## Table of formation energies for crystals of space group R-3m

For 13 crystals of space group R-3m, PBEsol calculations in Quantum ESPRESSO 7.5 yield the formation energies shown in the table. Unlike the other columns, the mean atomic mass follows from the formula rather than from the calculations.

| crystal | formation energy (eV/atom) | mean atomic mass (u) |
|---|---|---|
| LaScAl2N4 | -1.27 | 37 |
| Be2GaCo4Ge | -0.35 | 50 |
| InCuCl4 | -0.69 | 53 |
| ZnPbS2 | -0.51 | 84 |
| Li2Cr3TeO8 | -1.83 | 30 |
| Ge5TeSe2S2 | -0.21 | 71 |
| AlNi2PtIr4 | -0.01 | 139 |
| Hg2TeS | -0.03 | 140 |
| Co4Rh | 0.08 | 68 |
| CsPt2Se3 | -0.65 | 127 |
| HfNb3N4 | -1.40 | 64 |
| SrCaF4 | -3.95 | 34 |
| Al4NiIrRu2 | -0.77 | 70 |

- A higher formation energy usually goes with a higher mean atomic mass in this set.
- Be2GaCo4Ge and Al4NiIrRu2 go the other way. Be2GaCo4Ge has the higher formation energy, -0.35 eV/atom against -0.77 eV/atom, and still its mean atomic mass is lower, 50 u against 70 u.
- The tendency also fails for Co4Rh relative to CsPt2Se3. The formation energy of Co4Rh is higher, at 0.08 eV/atom against -0.65 eV/atom, but its mean atomic mass is lower, at 68 u against 127 u.